Sheets that contain chlorine and their ionisation energy, minimum direct gap and mean nearest-neighbour distance

The table below holds 14 sheets that contain chlorine. Its columns give the ionisation energy, minimum direct gap and mean nearest-neighbour distance. The values come from calculations with PBE+D3(BJ) in VASP.

```
crystal	form	ionisation energy (eV)	minimum direct gap (eV)	mean nearest-neighbour distance (Å)
Bi4AsTe4Cl	single layer	4.88	0.506	3.02
NaBiCl4	single layer	7.56	3.066	2.73
CdCl2	parallel, Cl over Cd	7.98	3.749	2.66
LiBiCl4	2 layers	7.45	3.128	2.63
BiClO	2 layers	7.46	3.203	2.57
MgCl2	parallel, Cl over Cl	8.21	5.949	2.50
ScCl3	2 layers	8.12	3.833	2.49
TiCdCl6	2 layers	7.77	2.007	2.39
LiGaCl4	2 layers	7.74	3.280	2.38
AlCl3	2 layers	7.82	5.394	2.33
ZrSnN2Cl2	single layer	7.05	1.624	2.32
InClO	2 layers	7.64	2.714	2.29
BeCl2	3 layers	7.57	6.270	2.25
AlClO	single layer	7.84	6.153	2.01
```

- The range of the ionisation energy runs from 4.88 eV for Bi4AsTe4Cl to 8.21 eV for MgCl2.
- Crystals with a larger minimum direct gap mostly have a higher ionisation energy as well. This is a tendency, not a strict rule.
- Compare BeCl2 with CdCl2. The minimum direct gap of BeCl2 is larger, 6.270 eV against 3.749 eV. But the ionisation energy of BeCl2 is lower, 7.57 eV against 7.98 eV.
- BiClO and TiCdCl6 give another counterexample. Here BiClO has a larger minimum direct gap than TiCdCl6, at 3.203 eV versus 2.007 eV. But the ionisation energy of BiClO is lower, at 7.46 eV versus 7.77 eV.
- The 4 crystals that contain bismuth have a mean ionisation energy of 6.84 eV. The others have a mean of 7.77 eV.